Density of states near the Fermi level and work function of films that contain boron

All density of states near the Fermi level and work function values in the following table come from rev-vdW-DF2 calculations in CP2K. The table covers 8 films that contain boron. All calculations start from structures relaxed with another method, PBEsol.

| crystal | crystal structure | film | DOS within 0.2 eV of the Fermi level (states/eV per atom) | work function (eV) |
|---|---|---|---|---|
| Lu2Hf3B10(11-20) | – | 8 Å, Lu at the surface | 0.338 | 3.45 |
| ScTaB2(100) | Pmn2_1 | 9.4 Å | 0.541 | 3.82 |
| Sc2Hf3B10(11-20) | – | 8 Å, Sc at the surface | 0.386 | 3.97 |
| YNi2B2C(100) | I4/mmm | 3.5 Å | 0.512 | 4.56 |
| HfB2(11-20) | – | 8 Å, Hf at the surface | 0.438 | 4.65 |
| Mg2Hf3B10(11-20) | – | 8 Å, Mg at the surface | 0.238 | 4.68 |
| AlB2(11-20) | P6/mmm | 7.5 Å | 0.176 | 5.03 |
| TaB2(11-20) | P6/mmm | 6.2 Å | 0.215 | 5.15 |

In most cases, the crystals whose work function is larger are those whose density of states near the Fermi level is lower. Compare YNi2B2C(100) with Lu2Hf3B10(11-20): with work function values of 4.56 eV and 3.45 eV, the work function of YNi2B2C(100) is larger. Its density of states near the Fermi level, however, is higher, at 0.512 states/eV per atom against 0.338 states/eV per atom.